**Table of minimum optical phonon frequency, density and band gap, crystals that contain aluminium**

For 13 crystals that contain aluminium, the minimum optical phonon frequency, density and band gap were calculated in the unnamed code with r2SCAN. The results are tabulated here.

```
crystal              min. optical phonon at Γ (cm⁻¹)  density (g/cm³)  band gap (eV)
Al3InP4 (Pmm2)                                  85.2             3.06          1.820
LiAlO2 (R-3m)                                  258.2             3.42          7.467
BaAl2 (cubic Laves)                             97.8             4.12          0.000
Al2In3SbP4 (Cm)                                 59.2             4.24          1.223
AlGaAs2N4 (P3m1)                               −27.3             4.28          0.238
Al2In2BiP3 (Amm2)                               40.9             4.74          0.439
AlI3O9 (P6_3)                                   77.5             4.96          3.997
Al2Ga3Sb5 (Imm2)                                51.4             4.98          0.964
InAlN2 (Cm)                                     96.8             5.50          1.619
AlInBiAs (Pm)                                   32.6             5.88          0.000
YAlInN3 (P3m1)                                 108.4             6.37          1.996
AlGaBi2 (P3m1)                                  30.4             6.64          0.000
AlW2 (Fmmm)                                    −57.4            14.10          0.000
```

Where the minimum optical phonon frequency is higher, the band gap is usually larger too. BaAl2 runs against this: its minimum optical phonon frequency is higher than that of Al2Ga3Sb5 (97.8 cm⁻¹ against 51.4 cm⁻¹), yet its band gap is smaller (0.000 eV against 0.964 eV). LiAlO2 has the highest minimum optical phonon frequency in the table (258.2 cm⁻¹), and AlW2 has the lowest minimum optical phonon frequency (−57.4 cm⁻¹). The table lists phonon frequencies, with imaginary ones written as negative numbers. A single imaginary frequency is enough to show that the structure is not stable in this form.